Calcium vacancies: maximum shift of a host atom and outward shift of the neighbours

For 13 calcium vacancies, I calculated maximum shift of a host atom and outward shift of the neighbours with MACE-MPA-0 in MACE, and the table collects them.

\begin{tabular}{lrrrr}
\hline
crystal & crystal structure & defect & max. shift of a host atom (Å) & mean outward shift of neighbours (Å) \\
\hline
Ca4Al6O13 & I-43m & Ca vacancy, cell of 45 atoms & 0.56 & 0.3 \\
SrCaC2O6 & Pmc2\_1 & Ca vacancy, cell of 39 atoms & 0.43 & 0.3 \\
BaCa2Sb2 & P-3m1 & Ca vacancy, cell of 29 atoms & 0.28 & 0.2 \\
Ca2AuN & P2\_1/m & Ca vacancy (4-fold site), cell of 31 atoms & 0.25 & 0.2 \\
CaF2 & fluorite & Ca vacancy, cell of 23 atoms & 0.23 & 0.2 \\
CaIrO3 & Cmcm & Ca vacancy, cell of 29 atoms & 0.20 & 0.1 \\
CaCO3 & R-3c & Ca vacancy, cell of 39 atoms & 0.16 & 0.1 \\
SrCaCu2O4 & P4/mmm & Ca vacancy, cell of 31 atoms & 0.15 & 0.1 \\
CaTaO3 & cubic perovskite & Ca vacancy, cell of 39 atoms & 0.13 & 0.1 \\
CaBr2 & P4\_2/mnm & Ca vacancy, cell of 23 atoms & 0.11 & 0.1 \\
CaTe & rock salt & Ca vacancy, cell of 31 atoms & 0.07 & 0.1 \\
CaGa2O4 & spinel & Ca vacancy, cell of 27 atoms & 0.06 & 0.0 \\
CaNi2P2 & I4/mmm & Ca vacancy, cell of 24 atoms & 0.02 & 0.0 \\
\hline
\end{tabular}

By and large, the maximum shift of a host atom is larger for crystals whose outward shift of the neighbours is larger. The Ca vacancy in Ca4Al6O13 has the largest maximum shift of a host atom here (0.56 Å), and the Ca vacancy in CaNi2P2 the smallest (0.02 Å).